### Comparing distance to the site's neighbours, change in volume per atom and substitution energy in point defects in crystals that contain silver

What the table holds is the distance to the site's neighbours, change in volume per atom and substitution energy of 7 point defects in crystals that contain silver, and every value comes from an r2SCAN calculation run in the unnamed plane-wave code.

```
crystal     crystal structure                      defect  mean distance to neighbours (Å)  change in volume (%)  substitution energy (eV)
Ag                        fcc  Au-doped, cell of 27 atoms                             2.91                   0.1                    -0.244
ZrAg5                  P4/mmm  Mg-doped, cell of 24 atoms                             3.00                   0.4                    -0.159
BaMgAgGe2               I-4m2  In-doped, cell of 45 atoms                             2.83                   1.1                     0.314
Ag5PS4Cl2                Amm2  Ge-doped, cell of 48 atoms                             2.22                   0.6                     0.498
CuAgHgSnS4                I-4  Bi-doped, cell of 32 atoms                             2.64                   1.5                     1.307
CdCuAgSiS4                I-4  Tl-doped, cell of 32 atoms                             2.76                   1.5                     1.326
Ag2O                    Pn-3m   N-doped, cell of 24 atoms                             2.00                  -1.0                     3.185
```

- There's a trend here: go to a larger distance to the site's neighbours and the substitution energy tends to be lower.
- Take Tl-doped CdCuAgSiS4 and Ge-doped Ag5PS4Cl2, though. The distance to the site's neighbours of Tl-doped CdCuAgSiS4 is larger, 2.76 Å to 2.22 Å, but its substitution energy, at 1.326 eV, is higher than the 0.498 eV of Ge-doped Ag5PS4Cl2.
- Of all the crystals here, N-doped Ag2O gives the highest substitution energy, 3.185 eV, and Au-doped Ag the lowest substitution energy, -0.244 eV.

Here we treat the defects as neutral, and the energies assume atoms are exchanged with the pure elements.